This table holds calculated mean nearest-neighbour distance and elastic constant C11 for 9 crystals of two elements. The calculations used LDA and were run in SIESTA 5.4.2.

| crystal | structure | mean nearest-neighbour distance (Å) | C11 (GPa) |
|---|---|---|---|
| Na3Bi | Fm-3m | 3.2287 | 27 |
| Li2Y | cubic Laves | 3.0135 | 46 |
| HgSe | rock salt | 2.8105 | 162 |
| YP | rock salt | 2.7803 | 237 |
| NbZn3 | Cu3Au type | 2.6989 | 252 |
| SnS2 | CdI2 type | 2.5870 | 132 |
| CoSn | P6/mmm | 2.5658 | 265 |
| In2O3 | R-3c | 2.1232 | 298 |
| VN | rock salt | 2.0286 | 739 |

The elastic constant C11 ranges from 27 GPa for Na3Bi to 739 GPa for VN. Where the mean nearest-neighbour distance is larger, the elastic constant C11 is mostly lower. The tendency does not hold for YP and SnS2. Here YP has the larger mean nearest-neighbour distance, 2.7803 Å against 2.5870 Å, but a higher elastic constant C11, 237 GPa against 132 GPa.